## Computed Poisson's ratio, elastic constant C44 and band gap for crystals of space group I-42m

For 10 crystals of space group I-42m, we calculated the Poisson's ratio, elastic constant C44 and band gap with PBEsol, using VASP 6.6.1, and the results are collected in the table below.

```json
[
  {"crystal": "Cs2HgSnTe4", "Poisson's ratio": 0.30, "C44 (GPa)": 5.2, "band gap (eV)": 0.55},
  {"crystal": "AlIn3P4", "Poisson's ratio": 0.29, "C44 (GPa)": 46.8, "band gap (eV)": 1.17},
  {"crystal": "Au2HgSiTe4", "Poisson's ratio": 0.37, "C44 (GPa)": 24.4, "band gap (eV)": 0.00},
  {"crystal": "Li2CdSiS4", "Poisson's ratio": 0.32, "C44 (GPa)": 20.5, "band gap (eV)": 2.58},
  {"crystal": "MgZn3Se4", "Poisson's ratio": 0.33, "C44 (GPa)": 32.9, "band gap (eV)": 1.52},
  {"crystal": "KNa2AsO4", "Poisson's ratio": 0.30, "C44 (GPa)": 25.2, "band gap (eV)": 3.54},
  {"crystal": "GaTlCu2S4", "Poisson's ratio": 0.33, "C44 (GPa)": 39.4, "band gap (eV)": 0.00},
  {"crystal": "NbCu3Te4", "Poisson's ratio": 0.43, "C44 (GPa)": 7.9, "band gap (eV)": 0.00},
  {"crystal": "TlAgHg2Te4", "Poisson's ratio": 0.35, "C44 (GPa)": 19.4, "band gap (eV)": 0.00},
  {"crystal": "AlCd2CuTe4", "Poisson's ratio": 0.33, "C44 (GPa)": 24.8, "band gap (eV)": 0.80}
]
```

The 5 crystals that contain tellurium have a mean band gap of 0.27 eV, while the others average 1.76 eV. Crystals with a higher Poisson's ratio tend to have a smaller band gap. Compare MgZn3Se4 with Cs2HgSnTe4. The Poisson's ratio is higher for MgZn3Se4 (0.33 against 0.30), but the band gap of MgZn3Se4 is larger (1.52 eV against 0.55 eV). The same kind of exception also appears for Li2CdSiS4 and AlIn3P4, where the higher Poisson's ratio belongs to Li2CdSiS4 (0.32 against 0.29) and yet the band gap of Li2CdSiS4 is larger, at 2.58 eV compared with 1.17 eV for AlIn3P4.